This table lists the maximum gap near the Fermi level and defect formation energy of 9 point defects in crystals that contain palladium. All values were calculated with PBEsol in GPAW 26.7.0.

```json
[
  {"crystal": "Li2PdH4", "crystal structure": "I4/mmm", "defect": "H interstitial, cell of 29 atoms", "max. gap near the Fermi level (eV)": 0.9, "defect formation energy (eV)": 0.9},
  {"crystal": "NaPdPSe4", "crystal structure": "I4/mcm", "defect": "P interstitial, cell of 29 atoms", "max. gap near the Fermi level (eV)": 0.5, "defect formation energy (eV)": 1.0},
  {"crystal": "CsRbPdCl6", "crystal structure": "F-43m", "defect": "Cl vacancy, cell of 35 atoms", "max. gap near the Fermi level (eV)": 0.4, "defect formation energy (eV)": 1.2},
  {"crystal": "Na2PdC2", "crystal structure": "P-3m1", "defect": "Pd-on-Na antisite, −2% biaxial strain in the (0001) plane, cell of 30 atoms", "max. gap near the Fermi level (eV)": 0.4, "defect formation energy (eV)": 2.2},
  {"crystal": "ScPdSb", "crystal structure": "Imm2", "defect": "Sb-on-Sc antisite, +0.75% biaxial strain in the (110) plane, cell of 24 atoms", "max. gap near the Fermi level (eV)": 0.3, "defect formation energy (eV)": 2.9},
  {"crystal": "Ti4PdPt3Ge4", "crystal structure": "P-43m", "defect": "Pt vacancy, cell of 23 atoms", "max. gap near the Fermi level (eV)": 0.5, "defect formation energy (eV)": 3.2},
  {"crystal": "K2PdCl4", "crystal structure": "P4/mmm", "defect": "Pd vacancy, +0.75% biaxial strain in the (001) plane, cell of 27 atoms", "max. gap near the Fermi level (eV)": 2.3, "defect formation energy (eV)": 3.5},
  {"crystal": "Zr2NiPdSn2", "crystal structure": "R3m", "defect": "Sn-on-Ni antisite, cell of 24 atoms", "max. gap near the Fermi level (eV)": 0.4, "defect formation energy (eV)": 4.2},
  {"crystal": "Cs2PdCl4", "crystal structure": "P4/mmm", "defect": "Cs vacancy, cell of 27 atoms", "max. gap near the Fermi level (eV)": 1.8, "defect formation energy (eV)": 4.7}
]
```

The Pd vacancy in K2PdCl4 has the largest maximum gap near the Fermi level in the table, at 2.3 eV. The smallest maximum gap near the Fermi level belongs to the Sb-on-Sc antisite in ScPdSb, at 0.3 eV. In this table the maximum gap near the Fermi level and the defect formation energy show no clear relation. Of the crystals in the table, 3 contain chlorine. Their maximum gap near the Fermi level averages 1.5 eV, while the other crystals average 0.5 eV.